# Computed lattice parameter a and density of crystals of space group Im-3m that contain tungsten

The following table gives the lattice parameter a and density for 6 crystals of space group Im-3m that contain tungsten. These values come from LDA calculations carried out in SIESTA 5.4.2.

| crystal | a (Å) | density (g/cm³) |
|---|---|---|
| Ti3W5 | 6.2399 | 14.528 |
| Au5W3 | 6.3864 | 19.589 |
| Ta3W5 | 6.3410 | 19.045 |
| Nb3W5 | 6.3504 | 15.534 |
| V3W5 | 6.1220 | 15.517 |
| Fe7W | 5.6260 | 10.719 |

Crystals with a larger lattice parameter a tend to have a higher density as well. Compared with V3W5, Ti3W5 has a larger lattice parameter a (6.2399 Å against 6.1220 Å) but a lower density (14.528 g/cm³ against 15.517 g/cm³), contrary to the trend. Values of the lattice parameter a lie between 5.6260 Å, for Fe7W, and 6.3864 Å, for Au5W3. In the series V3W5 6.1220 Å, Nb3W5 6.3504 Å, Ta3W5 6.3410 Å, the lattice parameter a does not change in one direction down the group.